We calculated the elastic constant C12, elastic constant C13 and minimum optical phonon frequency of 9 crystals of space group P-6m2 at the PET-MAD-S 1.6 level with UPET 0.3.1. The values are listed in the table below. The mean atomic mass requires no calculation, being determined by the composition of each crystal.

```
crystal,C12 (GPa),C13 (GPa),mean atomic mass (u),min. optical phonon at Γ (cm⁻¹)
W3Mo2N5,195.60,218.65,81.3,49
Na2NCl,37.12,4.47,23.9,54
Lu4AsPSe3,76.73,24.88,115.9,-30
LuZn3As2P,58.91,10.14,78.8,27
KZrPBr2,54.55,15.64,64.2,65
Zr4AlSiN2,82.49,95.42,56.0,83
Ba2Cu2CS,74.53,25.34,74.3,67
La2Be3Sb4,46.02,21.44,88.0,26
LaZn3As2P,47.44,10.57,73.7,38
```

The minimum optical phonon frequency ranges from -30 cm⁻¹ for Lu4AsPSe3 to 83 cm⁻¹ for Zr4AlSiN2. Crystals with a higher mean atomic mass generally have a lower minimum optical phonon frequency, although the trend is not without exceptions. The trend does not hold for Ba2Cu2CS and Na2NCl. The mean atomic mass is higher for Ba2Cu2CS (74.3 u) than for Na2NCl (23.9 u), but the minimum optical phonon frequency of Ba2Cu2CS, 67 cm⁻¹, is higher than the 54 cm⁻¹ of Na2NCl. Taking the 3 entries that contain arsenic separately, we obtain a mean minimum optical phonon frequency of 12 cm⁻¹, against 57 cm⁻¹ for the rest of the table.

Any negative phonon frequency in the table should be read as an imaginary one, indicating that the structure is not stable as given.